Computed maximum shift of a host atom and defect formation energy for point defects in crystals that contain germanium

The table below lists the maximum shift of a host atom and defect formation energy of 11 point defects in crystals that contain germanium, calculated with rVV10 in the unnamed plane-wave code.

\begin{tabular}{lrrrr}
\hline
crystal & crystal structure & defect & max. shift of a host atom (Å) & defect formation energy (eV) \\
\hline
GeBi4Te7 & P-3m1 & Te-on-Bi antisite (site 1 of 2), cell of 36 atoms & 0.1 & 1.3 \\
In3GeSbSe7 & P3m1 & Ge-on-In antisite (site 2 of 3), cell of 36 atoms & 0.1 & 0.9 \\
GeBi2Te4 & R-3m & Bi-on-Te antisite (3-fold site), cell of 28 atoms & 0.1 & 0.7 \\
GeSiC2 & P-6m2 & Ge vacancy, cell of 35 atoms & 0.1 & 7.0 \\
Cr2SiGeTe6 & R3 & Cr vacancy (site 1 of 2), cell of 29 atoms & 0.2 & 1.8 \\
Ge2Sb2Te5 & P-3m1 & Te vacancy (next to 6 Ge), cell of 35 atoms & 0.2 & 2.1 \\
GeSnO2 & P4/nmm & Ge vacancy, cell of 31 atoms & 0.2 & 1.6 \\
GeBiSbS4 & R3m & Cu interstitial, cell of 29 atoms & 0.3 & 0.5 \\
GeS2 & Ibam & S vacancy, −2.4\% biaxial strain in the (001) plane, cell of 35 atoms & 0.4 & 1.2 \\
GeSe & Pnma & Se vacancy, +2\% biaxial strain in the (100) plane, cell of 31 atoms & 0.5 & 2.2 \\
Ge7SnSe7S & Pm & Ge interstitial, cell of 33 atoms & 1.4 & 1.6 \\
\hline
\end{tabular}

Knowing the maximum shift of a host atom of a crystal in this table gives little indication of its defect formation energy. Among these crystals, the Ge vacancy in GeSiC2 shows the highest defect formation energy (7.0 eV), while the Cu interstitial in GeBiSbS4 shows the lowest (0.5 eV).